For 16 sheets that contain sulfur, the electron affinity and band gap were calculated with PBE using VASP, and the results are given below.

```
crystal      electron affinity (eV)  band gap (eV)
ScBiS3                        4.391           2.15
Al2GaSe2S                     3.797           2.12
Pt3Se2S4                      4.460           1.61
HfPt2S6                       4.630           1.57
Pb4SO3                        2.613           1.50
PtSn2S6                       4.855           1.50
MoS3                          5.355           1.12
Hf4PtSe2S8                    4.930           0.96
Zr2PtSnS8                     5.427           0.96
CrS2                          4.902           0.94
ZrPtS4                        5.223           0.84
Zr2Hf2Se5S3                   5.114           0.68
TiW2Se5S                      5.088           0.47
MnPtSe2S2                     5.205           0.43
ZrTi3S8                       5.708           0.24
V3ReS8                        5.781           0.21
```

At the upper end of the range of electron affinity lies V3ReS8 with 5.781 eV. At the lower end lies Pb4SO3 with 2.613 eV. For most crystals in the table, a larger band gap is accompanied by a smaller electron affinity. Against this tendency, the electron affinity of Zr2PtSnS8 (5.427 eV) is larger than that of TiW2Se5S (5.088 eV), even though the band gap of Zr2PtSnS8 (0.96 eV) is larger than that of TiW2Se5S (0.47 eV). An additional exception is observed when MoS3 is compared with CrS2. The band gap of MoS3 is larger (1.12 eV against 0.94 eV), whereas its electron affinity (5.355 eV) is larger than that of CrS2 (4.902 eV). Of the crystals listed, 4 contain zirconium. Their mean electron affinity is 5.368 eV, against 4.667 eV for the remaining entries.